Below are the calculated formation energy and mean nearest-neighbour distance of 12 crystals that contain germanium. All values come from LDA calculations in CP2K 2026.2.

| crystal | formation energy (eV/atom) | mean nearest-neighbour distance (Å) |
|---|---|---|
| Ge2TeSe (R-3m) | -0.127 | 2.8197 |
| ZnGeSb2 (I-42d) | 0.019 | 2.5990 |
| Sc2GeS4 (I-4m2) | -1.560 | 2.5106 |
| GeSnSe2S2 (Pm) | -0.299 | 2.5019 |
| SiGe7 (P3m1) | 0.012 | 2.3966 |
| Zn2SiGeP4 (Pc) | -0.273 | 2.2644 |
| Si7Ge4C (Cm) | 0.189 | 2.2082 |
| Ge2SnN4 (P2_1/m) | -0.280 | 1.8394 |
| Si3Ge2SnN8 (C2) | -0.799 | 1.7576 |
| Ge5C7 (Cm) | 0.991 | 1.7522 |
| Si3Ge3N8 (Pm) | -0.974 | 1.7472 |
| GeH4 (Cmcm) | 0.179 | 1.0509 |

The formation energy ranges from -1.560 eV/atom for Sc2GeS4 to 0.991 eV/atom for Ge5C7. Within this set, knowing the mean nearest-neighbour distance of a crystal says little about its formation energy. Sc2GeS4 and GeSnSe2S2 have almost the same mean nearest-neighbour distance (2.5106 Å and 2.5019 Å) but clearly different formation energy (-1.560 eV/atom and -0.299 eV/atom). Crystals that contain nitrogen, 3 in this table, reach a mean formation energy of -0.684 eV/atom. The remaining crystals have a mean of -0.097 eV/atom.